Calculated substitution energy and maximum gap near the Fermi level of aluminium-doped crystals

For 8 aluminium-doped crystals we collect here the substitution energy and maximum gap near the Fermi level, obtained from calculations with r2SCAN+D3(BJ) in VASP.

| crystal | crystal structure | defect | substitution energy (eV) | max. gap near the Fermi level (eV) |
|---|---|---|---|---|
| SnC7 | P-43m | Al-doped, cell of 32 atoms | -4.5 | 1.668 |
| PtSnSe2S2 | P3m1 | Al-doped, cell of 24 atoms | -0.9 | 0.553 |
| Ga3InSe4 | P3m1 | Al-doped, cell of 32 atoms | -0.6 | 1.249 |
| Sn2SeS3 | P3m1 | Al-doped, cell of 24 atoms | -0.4 | 0.938 |
| SiS2 | Ibam | Al-doped, cell of 48 atoms | 0.3 | 3.055 |
| GeSiC2 | P-6m2 | Al-doped, cell of 36 atoms | 0.4 | 1.372 |
| MgSnO2 | Pm | Al-doped, cell of 24 atoms | 0.8 | 1.379 |
| WSe2 | P6_3/mmc | Al-doped, cell of 24 atoms | 2.6 | 0.744 |

The substitution energy does not follow the maximum gap near the Fermi level in any recognisable way across this set. A useful split is between the 4 crystals that contain selenium and the others. The mean maximum gap near the Fermi level is 0.871 eV for the former and 1.869 eV for the latter. Of the crystals in the table, Al-doped SiS2 has the largest maximum gap near the Fermi level, at 3.055 eV, and Al-doped PtSnSe2S2 the smallest, at 0.553 eV. Here the defects carry no charge, and their energies assume that atoms are exchanged with the pure elements.